## Crystals of four elements compared by volume per atom and density

Here we collect the volume per atom and density of 8 crystals of four elements. Every value was calculated with PBE, using VASP.

| crystal | volume per atom (Å³) | density (g/cm³) |
|---|---|---|
| Sc4Ga3BN8 (Pm) | 12.37 | 4.29 |
| Ga2In2Sb3P (C2) | 30.40 | 5.23 |
| Cu6Te2SeS3 (P3m1) | 20.54 | 5.47 |
| YAl2Ga2N5 (Cm) | 10.49 | 5.58 |
| SrBiBrO2 (Cmcm) | 22.16 | 6.12 |
| Lu2Si3N4O3 (P-42_1m) | 11.59 | 6.43 |
| Sn2Pb2TeSe3 (Pmmm) | 30.29 | 6.96 |
| ZrSn2Pb3O9 (P-3m1) | 14.28 | 8.48 |

Sorting by density leaves the volume per atom scattered without a clear pattern. It helps to remember that density is simply the mean atomic mass divided by the volume per atom. For masses in u and volumes in Å³, the conversion to g/cm³ is a multiplication by 1.6605.